Calculated values of the elastic constant C12 and volume per atom are reported for 15 crystals that contain aluminium. All calculations were performed with UPET at the PET-OMat-S level.

<table>
<tr><th>crystal</th><th>C12 (GPa)</th><th>volume per atom (Å³)</th></tr>
<tr><td>VAl3O6 (R3)</td><td>165.3</td><td>9.25</td></tr>
<tr><td>ScAl3N4 (Pm-3m)</td><td>137.4</td><td>9.39</td></tr>
<tr><td>AlCoNi (P3m1)</td><td>108.4</td><td>11.79</td></tr>
<tr><td>Al3NiCuIr (P4mm)</td><td>119.3</td><td>13.02</td></tr>
<tr><td>Al2NiAg (P-6m2)</td><td>76.5</td><td>14.62</td></tr>
<tr><td>Nb3Mn3Al2 (R3m)</td><td>90.5</td><td>14.81</td></tr>
<tr><td>AlCo5Ag6 (P3m1)</td><td>104.1</td><td>14.87</td></tr>
<tr><td>Al6CuRh (P-6m2)</td><td>134.2</td><td>15.64</td></tr>
<tr><td>AlFe3Ge (Pm-3m)</td><td>-23.5</td><td>16.38</td></tr>
<tr><td>RbAl6Au4 (P-6m2)</td><td>56.2</td><td>19.20</td></tr>
<tr><td>AlB2Sb3 (I-4m2)</td><td>32.3</td><td>22.06</td></tr>
<tr><td>Al2B3Sb5 (R3m)</td><td>29.3</td><td>22.74</td></tr>
<tr><td>SrLiAl3P4 (P-43m)</td><td>45.8</td><td>22.80</td></tr>
<tr><td>Al2InSb2N (I-4m2)</td><td>71.9</td><td>22.93</td></tr>
<tr><td>AlGa2InSb4 (P-4m2)</td><td>16.4</td><td>31.64</td></tr>
</table>

A broad inverse correlation between elastic constant C12 and volume per atom is observed, with a higher elastic constant C12 mostly going together with a smaller volume per atom. This tendency is not followed by Al2InSb2N and AlFe3Ge. Although the elastic constant C12 of Al2InSb2N is higher (71.9 GPa against -23.5 GPa), its volume per atom of 22.93 Å³ is larger than the 16.38 Å³ of AlFe3Ge. The upper end of the volume per atom range is occupied by AlGa2InSb4 (31.64 Å³) and the lower end by VAl3O6 (9.25 Å³).